### Calculated change in volume per atom and distance to the site's neighbours of point defects in crystals that contain carbon

Table contents: change in volume per atom and distance to the site's neighbours of 21 point defects in crystals that contain carbon, from r2SCAN calculations performed with the unnamed code.

| crystal | crystal structure | defect | change in volume (%) | mean distance to neighbours (Å) |
|---|---|---|---|---|
| Sc2C | CdI2 type | 25% Ge | 10.666 | 2.572 |
| SiC | R3m | 14.3% In | 7.030 | 2.174 |
| Si7SnC8 | P3m1 | 14.3% In | 6.063 | 2.180 |
| Th3B2C3 | P2/m | Ga-doped, cell of 32 atoms | 1.370 | 1.921 |
| MgNi3C | Pm-3m | B-doped, cell of 35 atoms | 0.546 | 1.937 |
| Si3GeC2 | I-4m2 | B-doped, cell of 30 atoms | 1.013 | 1.986 |
| Ti6C5N | C2/m | As-doped, cell of 36 atoms | 3.779 | 2.357 |
| Al6C3N2 | R-3m | B-doped, cell of 44 atoms | 0.919 | 2.007 |
| Zr4CN3 | C2/m | 8.33% S | 2.878 | 2.474 |
| Mo6C5 | C2/m | P-doped, cell of 33 atoms | 3.708 | 2.387 |
| Ge3C | Cm | 5.56% Al | −0.800 | 1.978 |
| SnC | P3m1 | O-doped, cell of 24 atoms | 1.252 | 1.474 |
| GeSn2C | P-4m2 | P-doped, cell of 32 atoms | −0.386 | 2.557 |
| Ta4SiC3 | P6_3/mmc | 25% As | 0.357 | 2.647 |
| Zr5Ga2C3 | R-3m | Al-doped, cell of 30 atoms | 0.361 | 3.175 |
| Ti8C5 | R-3m | S-doped, cell of 26 atoms | 2.629 | 2.277 |
| CdCN2 | R-3m | 12.5% Ga | −2.674 | 2.152 |
| TaNbCN | Pmm2 | B-doped, cell of 32 atoms | 0.726 | 2.267 |
| C | diamond | Co-doped, cell of 54 atoms | 2.608 | 1.739 |
| In2CS | R3m | Si-doped, cell of 52 atoms | −0.946 | 1.786 |
| Ti3CN2 | C2/m | As-doped, cell of 36 atoms | 4.250 | 2.358 |

Distance to the site's neighbours and change in volume per atom show no systematic correlation here. For Si7SnC8 with 14.3% In and CdCN2 with 12.5% Ga, distance to the site's neighbours agrees closely (2.180 Å against 2.152 Å), but change in volume per atom does not (6.063 % against −2.674 %). The largest distance to the site's neighbours is found for Al-doped Zr5Ga2C3, the smallest distance to the site's neighbours for O-doped SnC.